**Results for crystals of three elements: calculated transverse speed of sound and minimum optical phonon frequency**

Calculations with LDA in CP2K provided the transverse speed of sound and minimum optical phonon frequency of 9 crystals of three elements, which are presented in the following table.

| crystal | transverse speed of sound (km/s) | min. optical phonon at Γ (cm⁻¹) |
|---|---|---|
| PbTiO3 (P4mm) | 2.66 | 79.7 |
| TiSnS4 (Imma) | 2.60 | −142.3 |
| Ge3Se2S (Immm) | 3.13 | −107.1 |
| In2AsP (I-42d) | 2.40 | 55.6 |
| Sn3Se2S (Immm) | 2.42 | −58.1 |
| Sb4TeSe5 (Cm) | 2.10 | 49.4 |
| PbTiO3 (cubic perovskite) | 3.51 | −145.0 |
| Hg4TeSe3 (P3m1) | 1.30 | 16.9 |
| Ca3ZnO4 (Pm-3m) | 4.51 | −171.2 |

Of all entries, PbTiO3 (P4mm) has the highest minimum optical phonon frequency and Ca3ZnO4 the lowest minimum optical phonon frequency, at 79.7 cm⁻¹ and −171.2 cm⁻¹ respectively. An inverse relation between minimum optical phonon frequency and transverse speed of sound is apparent. Crystals whose minimum optical phonon frequency is higher generally have a lower transverse speed of sound, though not in every case. An exception is PbTiO3 (P4mm). Its minimum optical phonon frequency (79.7 cm⁻¹) is higher than that of Hg4TeSe3 (16.9 cm⁻¹), yet its transverse speed of sound, 2.66 km/s, is higher than the 1.30 km/s of Hg4TeSe3.

As is customary, the table reports imaginary phonon frequencies as negative values. A structure with one or more of these is not stable in the form given.